Using VASP with LDA, we computed minimum direct gaps for 9 crystals of three elements. The values follow. These calculations use structures relaxed with PBE+D3(BJ). The mean atomic mass is not a calculated result but follows from the formula.

| crystal | structure | minimum direct gap (eV) | mean atomic mass (u) |
|---|---|---|---|
| SnSeS | P3m1 | 1.0 | 76.6 |
| ZrMo2O8 | P-3m1 | 3.2 | 37.4 |
| NbS2Cl2 | C2/m | 1.3 | 45.6 |
| Al2SeS | P-6m2 | 2.2 | 41.2 |
| Hf3SeS5 | Cm | 0.7 | 86.1 |
| NaBiCl4 | C2/m | 2.6 | 62.3 |
| Hf5Se8S2 | P-3m1 | 1.1 | 105.9 |
| ZrPtSe4 | P2/c | 0.4 | 100.4 |
| W4Se5S3 | Cm | 1.2 | 102.2 |

Of all entries, ZrMo2O8 has the largest minimum direct gap, at 3.2 eV, and ZrPtSe4 the smallest, at 0.4 eV. Crystals whose minimum direct gap is larger tend to have a lower mean atomic mass. Compared with Hf3SeS5, Hf5Se8S2 has a larger minimum direct gap (1.1 eV, 0.7 eV) and still a higher mean atomic mass (105.9 u, 86.1 u). Likewise, W4Se5S3 has a larger minimum direct gap than SnSeS (1.2 eV versus 1.0 eV) but a higher mean atomic mass (102.2 u versus 76.6 u). For the 6 entries that contain selenium, the mean minimum direct gap comes to 1.1 eV, compared with 2.4 eV for the rest.